### Point defects in crystals that contain nitrogen and their calculated maximum gap near the Fermi level and maximum atomic spin moment

Each of the 8 point defects in crystals that contain nitrogen in the table was calculated with r2SCAN+D4 using VASP, and the columns give their maximum gap near the Fermi level and maximum atomic spin moment. The geometries entering these calculations come from an earlier relaxation with r2SCAN.

<table>
<tr><th>crystal</th><th>crystal structure</th><th>defect</th><th>max. gap near the Fermi level (eV)</th><th>max. spin moment of an atom (μB)</th></tr>
<tr><td>Al3Ga2In3N8</td><td>Pm</td><td>6.25% C</td><td>0.7</td><td>0.3</td></tr>
<tr><td>SiN2</td><td>Pa-3</td><td>Sb-doped, cell of 24 atoms</td><td>3.0</td><td>0.2</td></tr>
<tr><td>Al2InN3</td><td>P3m1</td><td>Cd-doped, cell of 36 atoms</td><td>0.9</td><td>0.4</td></tr>
<tr><td>Al2GaIn3N6</td><td>Cm</td><td>N interstitial, cell of 25 atoms</td><td>0.7</td><td>0.4</td></tr>
<tr><td>LiSi2N3</td><td>Cmc2_1</td><td>H interstitial, cell of 37 atoms</td><td>3.3</td><td>0.1</td></tr>
<tr><td>Al3B5N8</td><td>Cm</td><td>B vacancy (site 4 of 5), cell of 31 atoms</td><td>1.4</td><td>0.5</td></tr>
<tr><td>BN</td><td>wurtzite</td><td>Se-doped, cell of 48 atoms</td><td>1.7</td><td>0.3</td></tr>
<tr><td>BaSi6N8</td><td>Imm2</td><td>6.25% C</td><td>2.5</td><td>0.3</td></tr>
</table>

If we separate the 3 crystals that contain silicon from the others, their mean maximum gap near the Fermi level is 2.9 eV against 1.1 eV. The maximum gap near the Fermi level and the maximum atomic spin moment run roughly against each other: a larger maximum gap near the Fermi level usually comes with a smaller maximum atomic spin moment. The trend does not hold for the B vacancy in Al3B5N8 and Al3Ga2In3N8 with 6.25% C. With 1.4 eV, the B vacancy in Al3B5N8 has the larger maximum gap near the Fermi level (against 0.7 eV for Al3Ga2In3N8 with 6.25% C), but its maximum atomic spin moment is larger: 0.5 μB against 0.3 μB.